**The electron affinity and minimum direct gap of films that contain carbon**

We calculated the electron affinity and minimum direct gap of 9 films that contain carbon with PBE+D3(BJ), using VASP, and collect the results here. The crystal structures were relaxed beforehand with PBEsol.

| crystal | crystal structure | film | electron affinity (eV) | minimum direct gap (eV) |
|---|---|---|---|---|
| SnC(11-20) | wurtzite | 5.3 Å, H-capped | 1.99 | 3.2 |
| KC(100) | Immm | 11.7 Å | 0.98 | 3.0 |
| LiC(010) | Immm | 12.1 Å | 3.50 | 2.8 |
| SiC(110) | zinc blende | 6.2 Å, H-capped | 2.73 | 2.4 |
| Si2GeC(100) | Pmn2_1 | 8.5 Å | 4.43 | 0.7 |
| Si3SnC4(11-20) | P3m1 | 8.0 Å | 4.46 | 0.6 |
| Al4C3(11-20) | R-3m | 5.0 Å | 4.38 | 0.4 |
| GeSn2C(11-20) | R3m | 7.8 Å | 4.05 | 0.3 |
| SnGeSiC(11-20) | P3m1 | 7.4 Å | 4.24 | 0.3 |

Crystals with a larger minimum direct gap mostly have a smaller electron affinity, though the trend is not strict. One exception is Si2GeC(100), with a minimum direct gap of 0.7 eV and an electron affinity of 4.43 eV, compared with GeSn2C(11-20), with a minimum direct gap of 0.3 eV and an electron affinity of 4.05 eV. Its minimum direct gap is larger, but its electron affinity is larger.

Si3SnC4(11-20) and SnGeSiC(11-20) also go against the tendency. The minimum direct gap of Si3SnC4(11-20) is larger (0.6 eV against 0.3 eV), but its electron affinity (4.46 eV) is larger than that of SnGeSiC(11-20) (4.24 eV). If we split the table, the 3 crystals that contain germanium come to a mean minimum direct gap of 0.4 eV, compared with 2.1 eV for the remaining ones.